In the following table, 9 point defects in crystals that contain silicon are compared by their maximum atomic spin moment and gap between filled and empty levels, as calculated with PBE in Quantum ESPRESSO 7.5.

```
crystal	crystal structure	defect	max. spin moment of an atom (μB)	gap between filled and empty levels (eV)
Mg2SiSnN4	I-4	Al-doped, cell of 32 atoms	0.06	0.000
SnSiO4	Cmmm	12.5% N, +3% biaxial strain in the (010) plane	0.65	0.848
SiGeO4	I-4	Ga-doped, cell of 30 atoms	0.14	0.000
MgSiN2	Pna2_1	25% B	0.15	0.000
Y2Si2O7	C2/m	16.7% Ga	0.28	0.056
TiSiN2O	Cc	N vacancy (next to 2 Si and 1 Ti), cell of 29 atoms	0.27	0.396
VInSi2O8	I-4m2	Si vacancy (site 1 of 2), cell of 35 atoms	0.91	0.723
Si3Ge3N8	Cc	Sb-doped, cell of 28 atoms	0.17	0.160
Si3GeO8	C2	12.5% N	0.55	1.098
```

The 6 crystals that contain oxygen have a mean gap between filled and empty levels of 0.520 eV, compared with 0.053 eV for the rest. As a rule, though with some exceptions, the maximum atomic spin moment is larger for crystals whose gap between filled and empty levels is larger. The tendency does not hold for Si3GeO8 with 12.5% N and the Si vacancy in VInSi2O8: Si3GeO8 with 12.5% N has the larger gap between filled and empty levels of the two, 1.098 eV against 0.723 eV, but its maximum atomic spin moment, 0.55 μB, is smaller than that of the Si vacancy in VInSi2O8, 0.91 μB.